Calculated densities of states near the Fermi level for crystals that contain hafnium

Below are the densities of states near the Fermi level of 13 crystals that contain hafnium. The calculations used PBEsol as implemented in FLEUR MaX-R8.1. All structures had been relaxed beforehand with r2SCAN. Unlike the other columns, the mean atomic mass is fixed by the formula alone.

```
crystal     structure  DOS within 0.2 eV of the Fermi level (states/eV per atom)  mean atomic mass (u)
HfTi2Nb2N5        R3m                                                       0.38                    53
HfTiNb2N4        P2/m                                                       0.41                    59
Zr4HfN5          I4/m                                                       0.35                    61
HfCoNiSi2        Cccm                                                       0.59                    70
HfSi2          P6_422                                                       0.36                    78
Hf3Nb2N5         C2/m                                                       0.30                    79
HfTiSi          P-62m                                                       0.53                    85
ZrHf2PC           R3m                                                       0.80                    98
HfSi             Pnma                                                       0.23                   103
HfS           WC type                                                       0.08                   105
Hf2GaC       P6_3/mmc                                                       0.30                   110
ScHfSn         P4/nmm                                                       0.69                   114
ZrHfSn          P-62m                                                       0.52                   129
```

Of all entries, ZrHf2PC has the highest density of states near the Fermi level (0.80 states/eV per atom) and HfS the lowest density of states near the Fermi level (0.08 states/eV per atom). In this table the density of states near the Fermi level and the mean atomic mass show no clear relation. The mean density of states near the Fermi level is 0.56 states/eV per atom among the 3 crystals that contain zirconium and 0.39 states/eV per atom among the rest.